**Crystals that contain vanadium: density, formation energy and volume per atom**

The density, formation energy and volume per atom tabulated here were calculated for 7 crystals that contain vanadium. The calculations used vdW-DF-cx and were run in VASP 6.6.1. Of the quantities tabulated, only the mean atomic mass is obtained from the formula rather than calculated.

```
crystal,density (g/cm³),mean atomic mass (u),formation energy (eV/atom),volume per atom (Å³)
VPt2 (Immm),17.099,147.0,-0.567,14.279
V2Pd (P4/nmm),8.503,69.4,-0.190,13.560
V2CoNi2Si4 (P3m1),5.407,43.4,-0.217,13.325
Nb2V3WC3 (R3),8.523,62.1,-0.430,12.091
NbV3W2C3 (R3),10.156,72.2,-0.390,11.798
Ta3VC4 (Pmmm),12.565,80.2,-0.627,10.603
HfNbV2N4 (P-6m2),9.176,53.7,-1.391,9.712
```

On balance, a higher density goes with a higher mean atomic mass in this set. One departure from the trend involves HfNbV2N4 and V2Pd. The density is 9.176 g/cm³ for HfNbV2N4 and 8.503 g/cm³ for V2Pd, whereas the mean atomic mass is 53.7 u and 69.4 u respectively, so the mean atomic mass of HfNbV2N4 is lower despite its higher density.

The less dense crystal is V2Pd, even though its atoms are heavier than those of HfNbV2N4. This is because they take up more space (13.560 Å³ per atom, compared with 9.712 Å³). Of the crystals listed, VPt2 has the highest density, at 17.099 g/cm³, and V2CoNi2Si4 the lowest density, at 5.407 g/cm³.